This table lists 6 crystals that contain titanium together with their minimum optical phonon frequency, Debye temperature and shear modulus, each computed with PBEsol as implemented in the unnamed plane-wave code.

| crystal | structure | min. optical phonon at Γ (cm⁻¹) | elastic Debye temperature (K) | shear modulus (GPa) |
|---|---|---|---|---|
| TiW2CN2 | Amm2 | 145.30 | 683 | 252.4 |
| TiAl2Co | P4/mmm | 192.26 | 593 | 90.5 |
| TiTaGe | P-62m | 87.34 | 383 | 87.9 |
| Ti7NbC4 | R3m | 194.41 | 534 | 72.1 |
| HfTiGe2 | P-6m2 | 80.84 | 333 | 59.9 |
| TiO2 | P3_221 | 16.33 | 298 | 13.0 |

Of the crystals considered, TiW2CN2 has the highest Debye temperature, at 683 K, whereas TiO2 has the lowest, at 298 K. On the whole, the data show a positive tendency, with a higher Debye temperature mostly found alongside a higher shear modulus. One exception is TiTaGe relative to Ti7NbC4. The shear modulus is 87.9 GPa for TiTaGe and 72.1 GPa for Ti7NbC4, but the Debye temperature of TiTaGe, 383 K, is lower than the 534 K of Ti7NbC4.